The table lists the band gaps of 10 crystals of space group R3m that contain phosphorus, calculated with LDA in Quantum ESPRESSO. Prior to these calculations, the structures were relaxed with r2SCAN. The column of mean atomic mass is determined by the formula, not by the calculations.

```json
[
  {"crystal": "ZnSnAsP", "mean atomic mass (u)": 72, "band gap (eV)": 0.000},
  {"crystal": "Ga5Sb2P3", "mean atomic mass (u)": 69, "band gap (eV)": 0.000},
  {"crystal": "In4As3P", "mean atomic mass (u)": 89, "band gap (eV)": 0.000},
  {"crystal": "In5As4P", "mean atomic mass (u)": 90, "band gap (eV)": 0.000},
  {"crystal": "Al7Sb2As2P3", "mean atomic mass (u)": 48, "band gap (eV)": 0.300},
  {"crystal": "AlGaIn2P4", "mean atomic mass (u)": 56, "band gap (eV)": 0.656},
  {"crystal": "AlSiP", "mean atomic mass (u)": 29, "band gap (eV)": 1.006},
  {"crystal": "Al2GaInP4", "mean atomic mass (u)": 45, "band gap (eV)": 1.098},
  {"crystal": "Al3Ga2AsP4", "mean atomic mass (u)": 42, "band gap (eV)": 1.299},
  {"crystal": "Al4As3P", "mean atomic mass (u)": 45, "band gap (eV)": 1.301}
]
```

- For the 6 crystals that contain aluminium, the mean band gap is 0.943 eV. The remaining crystals average 0.000 eV.
- Crystals with a larger band gap tend to have a lower mean atomic mass.
- Al4As3P departs from this trend. Its band gap is larger than that of AlSiP (1.301 eV against 1.006 eV), yet its mean atomic mass is higher (45 u against 29 u).